Surface energy and mean nearest-neighbour distance of films that contain nickel

Calculated values of the surface energy and mean nearest-neighbour distance for 8 films that contain nickel are summarized below. The calculations used PET-OMat-S as implemented in UPET.

```json
[
  {"crystal": "NiPdSi2(100)", "crystal structure": "P2_1", "film": "4.5 Å", "surface energy (J/m²)": 0.679, "mean nearest-neighbour distance (Å)": 2.399},
  {"crystal": "NiCu(10-10)", "crystal structure": "R-3m", "film": "4.3 Å", "surface energy (J/m²)": 2.049, "mean nearest-neighbour distance (Å)": 2.394},
  {"crystal": "NiRuGe2(001)", "crystal structure": "P2_1/m", "film": "6.3 Å", "surface energy (J/m²)": 1.413, "mean nearest-neighbour distance (Å)": 2.386},
  {"crystal": "Ni3Si(111)", "crystal structure": "Cu3Au type", "film": "6.0 Å", "surface energy (J/m²)": 1.864, "mean nearest-neighbour distance (Å)": 2.447},
  {"crystal": "Ni3Sn(0001)", "crystal structure": "P6_3/mmc", "film": "10.5 Å", "surface energy (J/m²)": 1.396, "mean nearest-neighbour distance (Å)": 2.549},
  {"crystal": "CoNi6(100)", "crystal structure": "C2/m", "film": "14.9 Å", "surface energy (J/m²)": 2.331, "mean nearest-neighbour distance (Å)": 2.442},
  {"crystal": "TiNiSi4(11-20)", "crystal structure": "R-3m", "film": "3.6 Å", "surface energy (J/m²)": 1.416, "mean nearest-neighbour distance (Å)": 2.322},
  {"crystal": "Mn2NiAuSb2(11-20)", "crystal structure": "R3m", "film": "6.4 Å", "surface energy (J/m²)": 0.821, "mean nearest-neighbour distance (Å)": 2.533}
]
```

The data give no clear sign that the mean nearest-neighbour distance depends on the surface energy. The highest surface energy in the table belongs to CoNi6(100) (2.331 J/m²), and the lowest to NiPdSi2(100) (0.679 J/m²).